Results for crystals of space group Cmmm: mean nearest-neighbour distance, band gap and density

For 12 crystals of space group Cmmm, the mean nearest-neighbour distance, band gap and density were calculated with rSCAN in VASP. The results follow.

| crystal | mean nearest-neighbour distance (Å) | band gap (eV) | density (g/cm³) |
|---|---|---|---|
| Si3GeO8 | 1.776 | 4.7 | 4.8 |
| HfSi3O8 | 1.806 | 4.0 | 6.1 |
| TiGeO4 | 1.911 | 1.6 | 5.1 |
| HfGeO4 | 1.934 | 2.2 | 8.0 |
| ZrGeO4 | 1.940 | 1.9 | 5.7 |
| ScTaO4 | 1.998 | 3.0 | 6.7 |
| ZnPt3O6 | 2.014 | 0.5 | 11.0 |
| LiTa2AgO6 | 2.077 | 1.9 | 8.1 |
| ScAlGa2N4 | 2.080 | 0.9 | 5.8 |
| TaGe | 2.595 | 0.0 | 10.9 |
| Ti2SiGe | 2.599 | 0.0 | 5.4 |
| HfSi | 2.695 | 0.0 | 9.8 |

Crystals with a larger mean nearest-neighbour distance tend to have a smaller band gap. ScTaO4 and TiGeO4 depart from this. ScTaO4 has the larger mean nearest-neighbour distance (1.998 Å against 1.911 Å), yet its band gap is larger (3.0 eV against 1.6 eV). Averaged over the 8 crystals that contain oxygen, the band gap is 2.5 eV. The remaining crystals average 0.2 eV.